Below are band gap, bulk modulus and formation energy for 14 crystals that contain beryllium, as obtained from calculations with r2SCAN in VASP 6.6.1.

| crystal | band gap (eV) | bulk modulus (GPa) | formation energy (eV/atom) |
|---|---|---|---|
| BeTe (wurtzite) | 2.6 | 59.5 | −0.460 |
| BeSe (zinc blende) | 3.1 | 80.2 | −0.941 |
| BeS (zinc blende) | 3.6 | 95.9 | −1.227 |
| Be2SiSnSb4 (I-4) | 0.2 | 56.7 | 0.017 |
| Be2SiSnSb3As (P1) | 0.3 | 60.6 | −0.037 |
| Mn3BeSe4 (P-43m) | 1.1 | 61.2 | −0.874 |
| MgBe3Te4 (P-43m) | 2.5 | 53.0 | −0.547 |
| Be2SiSnAs4 (I-4) | 1.0 | 75.3 | −0.264 |
| BeCu3S4 (P-43m) | 0.0 | 92.0 | −0.492 |
| BeAg2GeS4 (I-42m) | 1.1 | 71.2 | −0.490 |
| BeAg2PbS4 (I-42m) | 0.0 | 62.9 | −0.399 |
| BeTe (rock salt) | 0.0 | 68.7 | 0.124 |
| Be2SiGeAs2P2 (P1) | 0.9 | 87.8 | −0.331 |
| MgBeCd2Te4 (P3m1) | 1.7 | 42.1 | −0.588 |

The data show a tendency for band gap to decrease as formation energy increases: entries with a higher formation energy mostly have a smaller band gap. The tendency does not hold for Be2SiSnAs4 compared with BeCu3S4. With formation energy values of −0.264 eV/atom and −0.492 eV/atom, their band gaps are 1.0 eV and 0.0 eV, so the band gap of Be2SiSnAs4 is larger. BeTe (rock salt) has the highest formation energy, at 0.124 eV/atom. BeS has the lowest, at −1.227 eV/atom.